**Calculated ionisation energy and minimum direct gap of films that contain sulfur**

The table below lists the ionisation energy and minimum direct gap of 7 films that contain sulfur. All values were calculated with r2SCAN in the unnamed code.

| crystal | crystal structure | film | ionisation energy (eV) | minimum direct gap (eV) |
|---|---|---|---|---|
| CdAg2SiS4(100) | I-42m | 5.5 Å | 6.157 | 2.8 |
| LaSO(110) | Cmce | 13.4 Å | 3.698 | 2.1 |
| Ba2SrS3(100) | – | 11 Å, Ba at the surface | 3.892 | 2.1 |
| Zn2Cd2HgS5(11-20) | R3m | 8.0 Å | 6.241 | 2.0 |
| PbS(001) | rock salt | 8.9 Å | 4.606 | 1.3 |
| Hg5Te2S3(11-20) | R3m | 8.8 Å | 5.452 | 1.1 |
| PbSbS2Br(100) | C2/m | 20.5 Å | 5.185 | 0.9 |

For this set of crystals, knowing the minimum direct gap says little about the ionisation energy. Of all crystals in the table, Zn2Cd2HgS5(11-20) has the highest ionisation energy, at 6.241 eV, and LaSO(110) the lowest, at 3.698 eV.